**Films with (010) faces: mean nearest-neighbour distance and work function**

Below are 12 films with (010) faces with their mean nearest-neighbour distance and work function. All values are calculated: PBE, run in the unnamed plane-wave code.

<table>
<tr><th>crystal</th><th>crystal structure</th><th>film</th><th>mean nearest-neighbour distance (Å)</th><th>work function (eV)</th></tr>
<tr><td>PdBi2(010)</td><td>C2/m</td><td>4.3 Å</td><td>2.7083</td><td>4.0</td></tr>
<tr><td>NiPtSiGe(010)</td><td>P2_1/m</td><td>3.6 Å</td><td>2.2931</td><td>4.5</td></tr>
<tr><td>Pt2SiGe(010)</td><td>Pmc2_1</td><td>12.2 Å</td><td>2.4196</td><td>4.6</td></tr>
<tr><td>AlInB2N4(010)</td><td>–</td><td>10 Å, In at the surface</td><td>1.6902</td><td>4.1</td></tr>
<tr><td>AlNiCu(010)</td><td>Cm</td><td>5.5 Å</td><td>2.4134</td><td>4.3</td></tr>
<tr><td>BaCaZr2Si4(010)</td><td>–</td><td>8 Å, Ba at the surface</td><td>2.6695</td><td>2.8</td></tr>
<tr><td>Zr3RuW2Si2C(010)</td><td>–</td><td>12 Å, C at the surface</td><td>2.4080</td><td>3.5</td></tr>
<tr><td>InAu2Sb(010)</td><td>P2_1/m</td><td>8.6 Å</td><td>2.8343</td><td>4.2</td></tr>
<tr><td>InSn(010)</td><td>Cmme</td><td>6.9 Å</td><td>3.2565</td><td>3.9</td></tr>
<tr><td>ZrNb2(010)</td><td>Fmmm</td><td>9.9 Å</td><td>2.8337</td><td>4.3</td></tr>
<tr><td>CuSn4(010)</td><td>Ccce</td><td>12.1 Å</td><td>2.7698</td><td>3.9</td></tr>
<tr><td>NiPtRu2(010)</td><td>C2/m</td><td>5.4 Å</td><td>2.5013</td><td>4.8</td></tr>
</table>

The mean nearest-neighbour distance ranges from 1.6902 Å for AlInB2N4(010) to 3.2565 Å for InSn(010). The work function does not track the mean nearest-neighbour distance here, as far as I can see. For Pt2SiGe(010) and Zr3RuW2Si2C(010) the mean nearest-neighbour distance is almost equal (2.4196 Å, 2.4080 Å). Their work functions differ clearly, 4.6 eV and 3.5 eV.